Computed density and maximum atomic spin moment for a set of crystals of two elements

The table below lists the density and maximum atomic spin moment of 13 crystals of two elements, calculated with PBEsol in VASP 6.6.1.

| crystal | structure | density (g/cm³) | max. spin moment of an atom (μB) |
|---|---|---|---|
| Ni3Pd | Imm2 | 10.1 | 0.7 |
| GaCo | R-3m | 8.8 | 0.7 |
| Nb5Co11 | P4mm | 9.6 | 0.8 |
| CoMo3 | Pm-3n | 10.2 | 0.9 |
| Co2B | Fddd | 8.5 | 1.0 |
| Fe2P | Pnma | 7.6 | 1.4 |
| MnFe2 | C2/m | 8.9 | 1.5 |
| CoNi | WC type | 9.4 | 1.6 |
| Co8Pt | I4/mmm | 11.2 | 1.7 |
| MnFe3 | P2/m | 8.6 | 2.1 |
| MnCo3 | R-3m | 8.8 | 2.7 |
| FeAg3 | Pmm2 | 10.1 | 2.9 |
| LaSm | R-3m | 7.2 | 5.6 |

With a density of 11.2 g/cm³, Co8Pt stands at the top of the set. LaSm stands at the bottom, with 7.2 g/cm³. For the crystals listed, density and maximum atomic spin moment appear to be unrelated, at least in any clear way.